**Crystals of space group Fm-3m that contain oxygen compared by lattice parameter a and density**

The table below lists the lattice parameter a and density of 17 crystals of space group Fm-3m that contain oxygen, calculated with LDA in SIESTA.

```json
[
  {"crystal": "Sr2HfTiO6", "a (Å)": 7.926, "density (g/cm³)": 6.638},
  {"crystal": "SrIrPb2O6", "a (Å)": 8.345, "density (g/cm³)": 9.031},
  {"crystal": "WSeO6", "a (Å)": 7.350, "density (g/cm³)": 6.002},
  {"crystal": "Sr2NbAlO6", "a (Å)": 7.713, "density (g/cm³)": 5.662},
  {"crystal": "WPb3O6", "a (Å)": 8.498, "density (g/cm³)": 9.755},
  {"crystal": "Sr2VAlO6", "a (Å)": 7.513, "density (g/cm³)": 5.469},
  {"crystal": "Rb2NbBiO6", "a (Å)": 8.204, "density (g/cm³)": 6.842},
  {"crystal": "CaMoPb2O6", "a (Å)": 8.180, "density (g/cm³)": 7.845},
  {"crystal": "Sr2TaAlO6", "a (Å)": 7.707, "density (g/cm³)": 6.954},
  {"crystal": "SrNb2PbO6", "a (Å)": 8.003, "density (g/cm³)": 7.472},
  {"crystal": "Ba2MgWO6", "a (Å)": 8.009, "density (g/cm³)": 7.485},
  {"crystal": "Ba2ScTaO6", "a (Å)": 8.127, "density (g/cm³)": 7.383},
  {"crystal": "Sr2TaInO6", "a (Å)": 8.095, "density (g/cm³)": 7.101},
  {"crystal": "Ba2BiAsO6", "a (Å)": 8.286, "density (g/cm³)": 7.642},
  {"crystal": "LiInW2O6", "a (Å)": 7.785, "density (g/cm³)": 8.243},
  {"crystal": "Ba2LiReO6", "a (Å)": 7.968, "density (g/cm³)": 7.401},
  {"crystal": "Ba2TaRuO6", "a (Å)": 7.994, "density (g/cm³)": 8.486}
]
```

Crystals with a higher density tend to have a larger lattice parameter a as well, though the trend is not strict. Not every pair follows it, however. For LiInW2O6 the density is 8.243 g/cm³ and for Rb2NbBiO6 it is 6.842 g/cm³, so LiInW2O6 has the higher density, but its lattice parameter a of 7.785 Å is smaller than the 8.204 Å found for Rb2NbBiO6. Separating out the 3 crystals that contain aluminium gives a mean density of 6.028 g/cm³ for that group and 7.666 g/cm³ for the remainder.